Table of bulk modulus, volume per atom and longitudinal speed of sound for crystals that contain germanium

Using the unnamed code and r2SCAN+rVV10, we obtained the bulk modulus, volume per atom and longitudinal speed of sound of 12 crystals that contain germanium, listed in the table that follows.

```
crystal,structure,bulk modulus (GPa),volume per atom (Å³),longitudinal speed of sound (km/s)
Ge7SnTe4,Cm,36.00,28.7,3.39
GeSn2Se2S,P3m1,38.10,24.9,3.50
GeTe,R3m,37.09,27.1,3.50
Ge3Pb,P-4m2,55.26,26.8,3.84
Ge3Sn,P-4m2,63.47,25.5,4.68
SiGe3,P-4m2,80.34,21.9,5.85
HfGeSn2O8,Pm,183.09,12.9,6.08
SiGe,Imm2,86.53,21.2,6.58
SiGe,wurtzite,86.47,21.1,6.58
Sr2HfGeO6,Fm-3m,192.64,12.2,7.00
MgZnGe2O6,R3,195.21,9.7,7.48
ZrGe3O8,Cmmm,241.54,10.1,8.29
```

Crystals with a higher longitudinal speed of sound mostly show a higher bulk modulus too, although not every pair need follow this. Compare SiGe (wurtzite) and HfGeSn2O8. SiGe (wurtzite) has the higher longitudinal speed of sound, 6.58 km/s against 6.08 km/s, yet the bulk modulus of SiGe (wurtzite), at 86.47 GPa, is lower than the 183.09 GPa of HfGeSn2O8. Of the crystals listed, 4 contain oxygen. Their bulk modulus averages 203.12 GPa, against 60.41 GPa for the remaining ones.